Calculations with WC in Quantum ESPRESSO 7.5 gave the band gap and effective electron mass of 6 crystals that contain niobium, which are collected in the table below. Prior to these calculations, PBEsol had been used to relax the crystal structures. The mean atomic mass was determined from the chemical formula and not from the calculations.

| crystal | band gap (eV) | mean atomic mass (u) | electron mass (mₑ) |
|---|---|---|---|
| Ba2ScNbO6 (Pmm2) | 1.124 | 51 | 0.8 |
| Sr2ScNbO6 (Pmm2) | 1.421 | 41 | 1.0 |
| NaNbO3 (Amm2) | 2.065 | 33 | 0.5 |
| Ta3NbO10 (Amm2) | 2.741 | 57 | 0.9 |
| LuNbO4 (P2_1) | 2.753 | 55 | 1.8 |
| Li2NbAsO6 (R3) | 2.929 | 28 | 1.1 |

A larger band gap was usually found in the crystals whose effective electron mass was larger. This tendency did not hold for Ba2ScNbO6 and NaNbO3. Although Ba2ScNbO6 had the larger effective electron mass (0.8 mₑ against 0.5 mₑ), its band gap of 1.124 eV was smaller than the 2.065 eV of NaNbO3. The largest band gap in the table was that of Li2NbAsO6 (2.929 eV), and the smallest was that of Ba2ScNbO6 (1.124 eV).